We report here the density of states near the Fermi level and work function of 8 films that contain titanium, as calculated at the PBEsol level in VASP. The structures were not relaxed in this step but had already been optimised with PBE.

```
crystal         crystal structure                     film  DOS within 0.2 eV of the Fermi level (states/eV per atom)  work function (eV)
TiVGe2(100)                  Immm                    7.1 Å                                                        1.1                4.13
KTiS2(11-20)                 R-3m                    5.5 Å                                                        0.5                3.15
Ti2Al5Ni7(110)                  –  14 Å, Ti at the surface                                                        0.6                4.19
TiNbB2(100)                Pmn2_1                    9.3 Å                                                        0.5                3.94
TiTa2W3(100)                 P2/m                    5.6 Å                                                        1.3                3.93
TiN(001)                rock salt                    6.4 Å                                                        0.4                2.99
ZrTiN2(110)                P4/mmm                   11.1 Å                                                        0.4                2.54
TiC(110)                rock salt                    6.1 Å                                                        0.2                3.72
```

Crystals with a larger work function generally have a higher density of states near the Fermi level as well. This tendency is not without exceptions. Ti2Al5Ni7(110) has a larger work function than TiTa2W3(100) (4.19 eV against 3.93 eV), yet its density of states near the Fermi level is lower (0.6 states/eV per atom against 1.3 states/eV per atom). TiNbB2(100) and TiTa2W3(100) are almost indistinguishable in work function (3.94 eV against 3.93 eV), yet their density of states near the Fermi level differs substantially, being 0.5 states/eV per atom for TiNbB2(100) and 1.3 states/eV per atom for TiTa2W3(100).